### Results for point defects in crystals that contain molybdenum: outward shift of the neighbours, defect formation energy and maximum shift of a host atom

Calculations with LDA in CP2K 2026.2 give the outward shift of the neighbours, defect formation energy and maximum shift of a host atom for each of the 15 point defects in crystals that contain molybdenum in the table.

| crystal | crystal structure | defect | mean outward shift of neighbours (Å) | defect formation energy (eV) | max. shift of a host atom (Å) |
|---|---|---|---|---|---|
| Mo4Te2Se5S | Pm | Se-on-Te antisite (site 2 of 2), cell of 24 atoms | -0.03 | -0.9 | 0.031 |
| MoSeS | P-6m2 | S-on-Se antisite, cell of 24 atoms | -0.02 | -0.7 | 0.024 |
| Mo4Se7S | Pm | S-on-Se antisite (site 4 of 7), cell of 24 atoms | -0.03 | -0.6 | 0.026 |
| ZrMoTe2Se2 | Pm | Se-on-Te antisite (3-fold site), cell of 24 atoms | -0.01 | -0.5 | 0.146 |
| TiMoTe4 | P-6m2 | Mo-on-Ti antisite, +1.5% biaxial strain in the (0001) plane, cell of 24 atoms | -0.02 | 1.8 | 0.018 |
| MoTe4Br | – | Te vacancy (site 1 of 4), sheet, cell of 35 atoms | -0.23 | 1.9 | 0.561 |
| MoS2 | P6_3/mmc | S vacancy, +0.75% biaxial strain in the (0001) plane, cell of 23 atoms | -0.02 | 2.0 | 0.037 |
| MoSnS4 | P-6m2 | S-on-Sn antisite, +2.4% biaxial strain in the (0001) plane, cell of 24 atoms | -0.05 | 2.2 | 0.051 |
| TiMoTe2Se2 | P-6m2 | Ti vacancy, cell of 23 atoms | 0.02 | 2.2 | 0.041 |
| MoTe2 | P6_3/mmc | Te-on-Mo antisite, −2% biaxial strain in the (0001) plane, cell of 24 atoms | 0.27 | 2.8 | 0.610 |
| Mo4Te3Se2S3 | Cm | Mo vacancy (next to 1 S, 2 Se and 3 Te), cell of 23 atoms | -0.03 | 3.6 | 0.543 |
| Mo2TeS3 | P3m1 | S vacancy (site 3 of 3), cell of 23 atoms | -0.03 | 3.7 | 0.033 |
| Mo2TeSe3 | P3m1 | Se-on-Mo antisite (next to 6 Se), cell of 24 atoms | 0.10 | 4.7 | 0.238 |
| TiMoSe4 | P-6m2 | Mo vacancy, cell of 23 atoms | -0.01 | 5.3 | 0.025 |
| ZrMoS4 | Pmma | Zr vacancy, cell of 23 atoms | -0.14 | 6.9 | 0.718 |

No clear connection between the maximum shift of a host atom and the outward shift of the neighbours can be read from this table. The outward shift of the neighbours ranges from -0.23 Å for the Te vacancy in MoTe4Br to 0.27 Å for the Te-on-Mo antisite in MoTe2. The energies are for neutral defects, where atoms are exchanged with the pure elements.